Using the unnamed code with PBE, I obtained density and volume per atom for 12 crystals of two elements. These are listed in the table. The mean atomic mass is given by the formula and was not part of the calculations.

```
crystal,mean atomic mass (u),density (g/cm³),volume per atom (Å³)
BeH2 (P4/mmm),3.68,0.69,8.9
Co3Si2 (P-3m1),46.59,6.66,11.6
Li2Ta (P6/mmm),64.94,7.78,13.9
GaW2 (P6/mmm),145.80,14.79,16.4
TiTa2 (Immm),136.59,12.54,18.1
HgO (P3_121),108.29,9.52,18.9
AlAu3 (Im-3m),154.47,13.01,19.7
Mo2Te (P6/mmm),106.50,8.64,20.5
Cd2As (I4/mmm),99.91,7.38,22.5
Sn2F (Immm),85.47,6.06,23.4
In3Se (Cu3Au type),105.86,6.40,27.5
Ba2H (P3_221),91.89,3.59,42.5
```

The largest value of density in this set, 14.79 g/cm³, is that of GaW2. The smallest, 0.69 g/cm³, is that of BeH2. Crystals with a higher mean atomic mass mostly have a higher density as well.

This does not hold for In3Se and Li2Ta. Although In3Se has the higher mean atomic mass (105.86 u against 64.94 u), its density of 6.40 g/cm³ is lower than that of Li2Ta, 7.78 g/cm³. In3Se has the heavier atoms but is less dense than Li2Ta. The reason is the volume: each atom of In3Se takes up 27.5 Å³, against 13.9 Å³ in Li2Ta, and density is mean atomic mass divided by volume per atom.